### Numerical results for films with (110) faces that contain phosphorus: surface energy and minimum direct gap

Calculations with PBE in Quantum ESPRESSO gave the surface energy and minimum direct gap of 13 films with (110) faces that contain phosphorus, which the table reports.

```
crystal         crystal structure    film  surface energy (J/m²)  minimum direct gap (eV)
BP(110)               zinc blende  20.9 Å                  1.963                      1.4
Al2Ga2PN3(110)               Fmm2   4.8 Å                  1.665                      1.1
Al3PN2(110)                Cmc2_1  15.1 Å                  1.190                      2.6
AlP(110)              zinc blende   5.8 Å                  0.959                      0.6
GaP(110)              zinc blende   7.8 Å                  0.736                      1.9
MgSnP2(110)                 I-42d   6.3 Å                  0.701                      0.7
LiZnP(110)           half-Heusler  10.2 Å                  0.589                      1.3
InP(110)              zinc blende  12.6 Å                  0.585                      1.0
MgGeP2(110)                 I-42d   4.1 Å                  0.580                      1.4
Ga2SbP(110)                Pmn2_1  10.7 Å                  0.369                      1.0
Ba3ZnP2S(110)              P4/mmm   6.6 Å                  0.301                      0.8
K3GaP2(110)                  C2/c   7.3 Å                  0.204                      1.2
AgPS3(110)                   C2/m  22.6 Å                  0.048                      1.5
```

The minimum direct gap is largest for Al3PN2(110), at 2.6 eV, and smallest for AlP(110), at 0.6 eV. In this set, the surface energy does not follow the minimum direct gap in any clear way.